Minimum direct gaps across a set of crystals that contain arsenic

For 15 crystals that contain arsenic, the table gives minimum direct gaps as calculated with HSE06+D3(BJ) in VASP. All structures come from an earlier relaxation with PBEsol, a different method. Unlike the other columns, the mean atomic mass comes from the formula, not from the calculations.

```
crystal     structure  mean atomic mass (u)  minimum direct gap (eV)
Ga4SbAs2P         R3m                    73                    0.440
AlInSbAs         P3m1                    85                    0.168
AlIn4As3N2         C2                    74                    0.298
GaAl3As4          R3m                    56                    2.107
AlTlAsP          P3m1                    84                    0.493
GaAl3As4        P-43m                    56                    2.099
Ga3AlAs4         P3m1                    67                    1.461
AlB3As2P2          Cm                    34                    1.291
In2AsP            R3m                    84                    0.847
AlInAs2           R3m                    73                    1.358
Al2GaAs2P        Imm2                    51                    2.433
Ga2AsP            R3m                    61                    1.907
B3Sb2As          Imm2                    58                    1.931
AlIn4As3P2         C2                    77                    1.273
AlIn2SbAs2       P3m1                    88                    0.186
```

On the whole, the crystals with a higher mean atomic mass are those with a smaller minimum direct gap, with some exceptions. B3Sb2As runs against this: its mean atomic mass is higher than that of AlB3As2P2 (58 u against 34 u), yet its minimum direct gap, 1.931 eV, is larger than the 1.291 eV of AlB3As2P2. Taking the 6 crystals that contain indium as one group, their mean minimum direct gap is 0.688 eV, against 1.574 eV for the rest.